This table covers 10 crystals of three elements. For each of them it gives the Debye temperature, shear modulus, effective electron mass and bulk modulus. The values come from LDA calculations run in CP2K.

| crystal | elastic Debye temperature (K) | shear modulus (GPa) | electron mass (mₑ) | bulk modulus (GPa) |
|---|---|---|---|---|
| ScAlO3 (R3c) | 797.47 | 109 | 3.093 | 195.5 |
| YGaO3 (R3c) | 512.18 | 73 | 0.480 | 160.8 |
| YAlO3 (cubic perovskite) | 827.64 | 162 | 0.424 | 228.0 |
| Si3SnC2 (P321) | 653.44 | 102 | 0.413 | 143.5 |
| Al2SbAs (Pmn2_1) | 337.54 | 37 | 0.349 | 64.1 |
| MgSiN2 (P3m1) | 802.18 | 89 | 0.306 | 162.2 |
| KInSe2 (I4/mcm) | 203.79 | 17 | 0.208 | 28.4 |
| Al2TlP3 (I-4m2) | 357.64 | 40 | 0.135 | 78.7 |
| Zn2TeSe (P3m1) | 251.54 | 28 | 0.084 | 61.3 |
| Cd2TeSe (P-4m2) | 174.47 | 16 | 0.037 | 50.3 |

Where the effective electron mass is larger, the shear modulus is mostly higher too. Compare YGaO3 with Si3SnC2. YGaO3 has the larger effective electron mass of the two, 0.480 mₑ against 0.413 mₑ. Its shear modulus is still lower, 73 GPa against 102 GPa. This pair is an exception. Split the table into the 3 crystals that contain oxygen and the others. The mean effective electron mass is 1.332 mₑ in the first group. It is 0.219 mₑ in the second.